**Calculated ionisation energy and electron affinity for films with (110) faces**

We look at 12 films with (110) faces in this table. The ionisation energy and electron affinity were calculated with LDA, using SIESTA.

```
crystal,crystal structure,film,ionisation energy (eV),electron affinity (eV)
InN(110),zinc blende,7.1 Å,5.6,4.82
InCuSe2(110),I-42d,6.1 Å,5.5,4.73
CuBr(110),zinc blende,10.1 Å,5.4,4.18
Si3Ge(110),Pmma,"6.9 Å, H-capped",5.6,3.74
HgSe(110),zinc blende,8.7 Å,5.5,4.66
MgGeAs2(110),I-42d,4.2 Å,5.5,4.40
GaCuSe2(110),I-42d,4.0 Å,5.7,3.75
HfSiO4(110),I4_1/amd,9.3 Å,8.1,3.58
CdS(110),zinc blende,6.2 Å,5.9,4.02
InCuTe2(110),I-42d,6.5 Å,5.0,4.72
Si(110),diamond,"9.6 Å, H-capped",4.8,3.86
SrSe(110),rock salt,11.0 Å,3.8,2.13
```

There is no clear link between the ionisation energy and the electron affinity here. The ionisation energy spans a range from 3.8 eV for SrSe(110) to 8.1 eV for HfSiO4(110).